## Films that contain aluminium: calculated surface energy and work function

The following table gives calculated values of surface energy and work function for 14 films that contain aluminium. The calculations were carried out in SIESTA at the PBE level.

```
crystal         crystal structure    film  surface energy (J/m²)  work function (eV)
InAlSb2(010)                   Cm   5.7 Å                   0.15                4.26
Al3Ga(010)                   C2/m   8.8 Å                   0.88                3.72
Al2NiAg(11-20)                R3m   5.7 Å                   1.27                4.08
Al2Cu(101)                 I4/mcm   9.5 Å                   1.28                4.34
LaAl3Au(100)                 I4mm   8.8 Å                   1.29                3.70
Al5Ni2Cu3(110)             P4/mmm   4.2 Å                   1.37                4.49
Al2Pt(100)                 I4/mcm   9.1 Å                   1.48                4.11
Al4CoRu(11-20)               R-3m   8.1 Å                   1.57                4.19
Al3Ni(010)                   Pnma   3.7 Å                   1.77                3.86
MnAlCoCu(110)                P4mm   6.3 Å                   1.83                4.42
TaAl(10-10)                  R-3m   6.8 Å                   1.99                3.86
AlCoNi(11-20)                P3m1   6.5 Å                   2.00                4.06
NbAl2Ni(100)                I-4m2   5.7 Å                   2.02                3.87
Zn2AlNi3(101)              P4/mmm  10.7 Å                   2.15                3.89
```

The values of surface energy give no useful indication of the work function within this set of crystals.